Results for sulfur vacancies in crystals that contain sulfur: outward shift of the neighbours, maximum gap near the Fermi level and maximum shift of a host atom

This table covers 9 sulfur vacancies in crystals that contain sulfur. For each of them it gives the outward shift of the neighbours, maximum gap near the Fermi level and maximum shift of a host atom. The values come from rev-vdW-DF2 calculations run in VASP 6.6.1.

| crystal | crystal structure | defect | mean outward shift of neighbours (Å) | max. gap near the Fermi level (eV) | max. shift of a host atom (Å) |
|---|---|---|---|---|---|
| Mo2SeS3 | P-6m2 | S vacancy (site 2 of 3), cell of 35 atoms | -0.001 | 0.2 | 0.1 |
| WMo3Te4S4 | Pm | S vacancy (site 1 of 4), cell of 23 atoms | -0.056 | 0.3 | 0.1 |
| Ga2SeS | P-6m2 | S vacancy, cell of 31 atoms | -0.130 | 0.3 | 0.1 |
| Ge3SnS4 | Pm | S vacancy (site 2 of 4), cell of 31 atoms | -0.333 | 0.3 | 0.4 |
| WMoS4 | Pmma | S vacancy (next to 1 Mo and 2 W), cell of 23 atoms | -0.037 | 0.4 | 0.0 |
| CdPbSeS | R3m | S vacancy, cell of 27 atoms | -0.009 | 0.5 | 0.2 |
| PtSnSe2S2 | Pm | S vacancy (next to 1 Pt and 2 Sn), cell of 23 atoms | 0.078 | 0.5 | 0.7 |
| Sn4SeS7 | P3m1 | S vacancy (site 3 of 7), cell of 35 atoms | 0.058 | 0.5 | 0.7 |
| ZnCdHgS3 | C2 | S vacancy (site 4 of 4), cell of 23 atoms | -0.155 | 0.8 | 1.1 |

Sorted by outward shift of the neighbours, the table starts with the S vacancy in Ge3SnS4 at -0.333 Å. It ends with the S vacancy in PtSnSe2S2 at 0.078 Å. No clear tendency links the maximum gap near the Fermi level to the outward shift of the neighbours here. The 5 crystals that contain selenium have a mean outward shift of the neighbours of -0.001 Å. The others have a mean of -0.145 Å.